Calculated Fermi velocity, density of states near the Fermi level and formation energy of crystals that contain selenium

This entry collects Fermi velocity, density of states near the Fermi level and formation energy for 9 crystals that contain selenium. The values come from PBE calculations carried out in GPAW 26.7.0.

| crystal | mean Fermi velocity (×10⁵ m/s) | DOS within 0.2 eV of the Fermi level (states/eV per atom) | formation energy (eV/atom) |
|---|---|---|---|
| AlAuSeS (R3m) | 4.4 | 0.209 | -0.35 |
| Zn2TeSe (R-3m) | 5.9 | 0.324 | -0.27 |
| GaHgTeSe (P4/mmm) | 8.0 | 0.407 | -0.16 |
| ZnHgSe2 (R-3m) | 4.7 | 0.410 | -0.23 |
| RbTiSeO (Pmm2) | 1.7 | 0.449 | -1.53 |
| HgAsSe2 (R-3m) | 7.1 | 0.480 | -0.04 |
| SnSe (CsCl type) | 6.8 | 0.488 | -0.17 |
| TeSeO2 (P4/mmm) | 3.7 | 0.788 | -0.12 |
| FeAgSeO (R3m) | 2.1 | 0.905 | -0.28 |

GaHgTeSe has the highest Fermi velocity in the table, at 8.0 ×10⁵ m/s, while RbTiSeO has the lowest, at 1.7 ×10⁵ m/s. There is a broad tendency for the Fermi velocity and the formation energy to rise together, with some exceptions. Zn2TeSe and TeSeO2 run against this trend. The Fermi velocity of Zn2TeSe is higher (5.9 ×10⁵ m/s versus 3.7 ×10⁵ m/s), while its formation energy is lower (-0.27 eV/atom versus -0.12 eV/atom). Crystals that contain oxygen, of which there are 3, have a mean Fermi velocity of 2.5 ×10⁵ m/s. The rest average 6.2 ×10⁵ m/s.